Below are 16 crystals of four elements with their shear modulus, volume per atom and longitudinal speed of sound, as calculated using the unnamed code with PBEsol.

```
crystal              shear modulus (GPa)  volume per atom (Å³)  longitudinal speed of sound (km/s)
TaMoCN (Pmm2)                        255                  10.4                                 7.6
Al2GaAg3O6 (C2/m)                     59                  11.3                                 6.1
Ba2TaRuO6 (Fm-3m)                     97                  13.0                                 6.2
TiMnIrGe (F-43m)                     108                  13.1                                 5.8
GaIn3Cd2O8 (R-3m)                     48                  13.2                                 5.5
NbWSiC (Pmm2)                         92                  13.4                                 6.1
VWSi2Ge2 (Amm2)                      151                  13.8                                 6.7
Sr4TiSnO8 (C2/m)                      66                  14.0                                 6.3
AlGa2AsN2 (C222_1)                    70                  14.2                                 6.5
HfTa3Al2C2 (P3m1)                    129                  14.6                                 5.6
Ga3InAs2P2 (Pm)                       41                  22.6                                 5.1
Na2Al2SeS3 (C2)                       11                  23.1                                 4.4
In3AgAs2Se2 (P-4m2)                   19                  27.8                                 3.8
ZnCd3Te2Se2 (Cmm2)                    17                  29.4                                 3.5
CsAg2BrCl2 (P2_1/m)                    5                  29.8                                 1.8
GaCdBiTe (R3m)                        18                  32.9                                 3.1
```

Volume per atom ranges from 10.4 Å³ for TaMoCN up to 32.9 Å³ for GaCdBiTe. By and large, volume per atom decreases as longitudinal speed of sound increases across these crystals. One exception: AlGa2AsN2 has the higher longitudinal speed of sound (6.5 km/s against 5.8 km/s for TiMnIrGe), yet its volume per atom (14.2 Å³) is larger than that of TiMnIrGe (13.1 Å³).

Some of these crystals exist only on paper, and calculations like these do not tell which ones can be made.